**Calculated refractive index at 193 nm, density and volume per atom for crystals that contain silicon**

We calculated the refractive index at 193 nm, density and volume per atom of 6 crystals that contain silicon with rMS-RPBEl, using VASP 6.6.1. The results are collected in the table.

```json
[
  {"crystal": "CdSiAs2 (I-42d)", "refractive index at 193 nm": 1.3, "density (g/cm³)": 4.94, "volume per atom (Å³)": 24.381},
  {"crystal": "FeSi2 (P4/mmm)", "refractive index at 193 nm": 2.4, "density (g/cm³)": 5.05, "volume per atom (Å³)": 12.285},
  {"crystal": "RuSi2 (P4/mmm)", "refractive index at 193 nm": 2.7, "density (g/cm³)": 6.10, "volume per atom (Å³)": 14.279},
  {"crystal": "FeRuSi4 (P4/mmm)", "refractive index at 193 nm": 2.5, "density (g/cm³)": 5.58, "volume per atom (Å³)": 13.349},
  {"crystal": "FeRuSi4 (Pmma)", "refractive index at 193 nm": 2.5, "density (g/cm³)": 5.60, "volume per atom (Å³)": 13.314},
  {"crystal": "SiSnAs2 (I-42d)", "refractive index at 193 nm": 1.0, "density (g/cm³)": 5.10, "volume per atom (Å³)": 24.124}
]
```

There was a general trend in the table for the refractive index at 193 nm to be higher when the density was higher. SiSnAs2 and CdSiAs2 went against the tendency. The density was higher for SiSnAs2 (5.10 g/cm³) than for CdSiAs2 (4.94 g/cm³), while the refractive index at 193 nm of SiSnAs2 (1.0) was lower than that of CdSiAs2 (1.3). The mean refractive index at 193 nm was 2.6 among the 3 crystals that contain ruthenium and 1.6 among the rest.